You'll find 15 crystals of space group I-4m2 that contain silicon listed below together with their maximum zone-centre phonon frequency without LO shift, formation energy, elastic constant C44 and elastic constant C13, each calculated with PBE using the unnamed code.

| crystal | max. phonon at Γ, no LO shift (cm⁻¹) | formation energy (eV/atom) | C44 (GPa) | C13 (GPa) |
|---|---|---|---|---|
| LuNbSiGeO8 | 994.65 | -2.569 | 85.9 | 130.62 |
| HfSi2SnO8 | 963.76 | -2.588 | 90.4 | 137.51 |
| Si4SnC5 | 862.43 | 0.011 | 188.6 | 119.41 |
| TiSi2C3 | 809.01 | -0.129 | 72.8 | 129.37 |
| Si9C | 555.25 | 0.166 | 79.7 | 63.87 |
| ZrNiRuSi2 | 508.40 | -0.789 | 90.4 | 124.17 |
| HfCoNiSi2 | 504.51 | -0.734 | 100.5 | 140.48 |
| Si9Ge | 495.45 | 0.007 | 72.7 | 54.52 |
| Si9Sn | 483.56 | 0.062 | 65.2 | 52.23 |
| GdPdRuSi2 | 418.45 | -0.899 | 86.3 | 90.55 |
| LuMnCoSi2 | 394.01 | -0.669 | 85.2 | 112.65 |
| Si4Ge5Sn | 384.53 | 0.056 | 57.9 | 42.05 |
| Si4Ge5Pb | 377.78 | 0.122 | 48.1 | 39.47 |
| Si2Ge3Sn | 373.58 | 0.074 | 53.2 | 40.13 |
| LaSiGe | 356.80 | -0.664 | 20.4 | 55.13 |

If you compare two crystals, the one with the higher elastic constant C13 usually has the higher maximum zone-centre phonon frequency without LO shift as well. HfCoNiSi2 has a higher elastic constant C13 than Si4SnC5 (140.48 GPa against 119.41 GPa), but its maximum zone-centre phonon frequency without LO shift, 504.51 cm⁻¹, is lower than that of Si4SnC5, 862.43 cm⁻¹. Of all the crystals here, LuNbSiGeO8 has the highest maximum zone-centre phonon frequency without LO shift (994.65 cm⁻¹) and LaSiGe the lowest (356.80 cm⁻¹). Averaged over the 3 crystals that contain carbon, the maximum zone-centre phonon frequency without LO shift is 742.23 cm⁻¹. For the others it is 521.29 cm⁻¹.